## Minimum direct gaps of crystals of three elements

For 8 crystals of three elements, minimum direct gaps were computed at the r2SCAN level with GPAW, as listed below. The crystal structures had been relaxed with PBE+D3(BJ) before these calculations. Unlike the other columns, mean atomic mass follows directly from the formula.

| crystal | mean atomic mass (u) | minimum direct gap (eV) |
|---|---|---|
| LuScCl6 (R3) | 54 | 4.5 |
| Si2CO2 (I-4m2) | 20 | 3.4 |
| HfI2F2 (Cmmm) | 94 | 1.9 |
| PtSnS4 (P2/m) | 74 | 1.3 |
| W2TeSe3 (Pmc2_1) | 122 | 1.1 |
| W4Te3Se5 (P3m1) | 126 | 1.0 |
| GaInSe2 (P3m1) | 86 | 0.8 |
| Bi2Te2Se (R-3m) | 150 | 0.2 |

As a rule, the entries with higher mean atomic masses show smaller minimum direct gaps. The trend breaks for W2TeSe3 and GaInSe2. Although the mean atomic mass of W2TeSe3 is higher, at 122 u against 86 u, its minimum direct gap of 1.1 eV is larger than the 0.8 eV of GaInSe2. The minimum direct gap ranges from 0.2 eV for Bi2Te2Se to 4.5 eV for LuScCl6.